**Notes on crystals that contain magnesium: Debye temperature and volume per atom**

Calculations with PET-OMAD-S in UPET give the Debye temperature and volume per atom of 17 crystals that contain magnesium. The table collects the results.

| crystal | structure | elastic Debye temperature (K) | volume per atom (Å³) |
|---|---|---|---|
| MgZn3W4N8 | C2/m | 478.51 | 9.8 |
| Mg2Pd3O8 | P6_3mc | 453.94 | 11.1 |
| MgCu2 | cubic Laves | 374.35 | 13.9 |
| Mg2Ge | P4/nmm | 363.99 | 20.2 |
| Mg3ZnS4 | P-43m | 333.27 | 21.7 |
| Mg4GaSb | R-3m | 330.61 | 23.9 |
| Mg3W2 | Fmmm | 324.60 | 17.3 |
| Mg3ZnTeSe3 | Imma | 315.61 | 21.3 |
| BaMg2As2 | P-3m1 | 306.85 | 26.5 |
| MgPd3 | Cu3Au type | 290.78 | 14.9 |
| Mg2PdPt | C2/m | 271.38 | 15.9 |
| MgCdTeSe | P4/mmm | 254.54 | 24.1 |
| Mg6BiAs3 | Cm | 247.64 | 22.8 |
| MgZn2Te3 | I-4m2 | 203.83 | 29.7 |
| MgZnTe2 | R3m | 194.45 | 30.6 |
| Mg2TeSe | P-4m2 | 189.46 | 29.6 |
| MgCd6Te6Se | Cm | 160.29 | 33.2 |

An inverse trend is visible. Crystals with a larger volume per atom mostly show a lower Debye temperature. Compare Mg3ZnS4 and MgPd3. The volume per atom of Mg3ZnS4 is larger, at 21.7 Å³ against 14.9 Å³. Yet its Debye temperature is higher: 333.27 K against 290.78 K. The 6 crystals that contain tellurium have a mean volume per atom of 28.1 Å³. For the others, the mean is 18.0 Å³.